We report the density of states near the Fermi level, volume per atom and density of 7 crystals that contain gold. All values were obtained from PBEsol calculations performed with GPAW.

```
crystal            DOS within 0.2 eV of the Fermi level (states/eV per atom)  volume per atom (Å³)  density (g/cm³)
In2CoAu4Sn (Pmm2)                                                      0.780                19.035             13.0
Zn2Fe3Au (P-3m1)                                                       0.635                12.986             10.6
Lu4Ag2AuIr (R-3m)                                                      0.566                20.407             13.3
AuSn (CsCl type)                                                       0.417                21.146             12.4
InNi2AuSb (P3m1)                                                       0.396                16.700             11.0
Au5Sb (R32)                                                            0.302                18.324             16.7
AlCu2Au (Heusler)                                                      0.260                13.670             10.7
```

The density generally follows the volume per atom, being higher in crystals whose volume per atom is larger. One departure from the trend concerns AuSn and Au5Sb: the volume per atom of AuSn is larger (21.146 Å³ versus 18.324 Å³), yet its density (12.4 g/cm³) is lower than that of Au5Sb (16.7 g/cm³).

Dividing the mean atomic mass, in u, by the volume per atom, in Å³, and multiplying by 1.6605 gives the density in g/cm³. Of all entries, AuSn shows the largest volume per atom, 21.146 Å³, whereas the volume per atom of Zn2Fe3Au, 12.986 Å³, is the smallest.